Below are the effective hole mass, effective electron mass and volume per atom of 7 crystals of space group P2_1/m. All values were calculated with LDA in CP2K.

```
crystal  hole mass (mₑ)  electron mass (mₑ)  volume per atom (Å³)
In2SeS            0.234               0.217                23.619
SiGe              0.159               0.250                20.610
Ge3P2N2           0.700               0.295                16.122
ZnSnO2            1.187               0.359                14.371
SiSn2N4           1.330               0.261                13.860
Y2O3              1.159               0.952                13.029
Ge2SiN4           1.220               0.410                11.320
```

The volume per atom and the effective electron mass tend to move in opposite directions: a larger volume per atom usually goes with a smaller effective electron mass. Compared with SiSn2N4, Ge3P2N2 has a larger volume per atom (16.122 Å³ against 13.860 Å³) but a larger effective electron mass (0.295 mₑ against 0.261 mₑ), which runs against the trend. The volume per atom of In2SeS, 23.619 Å³, is the largest value in the table, and that of Ge2SiN4, 11.320 Å³, is the smallest.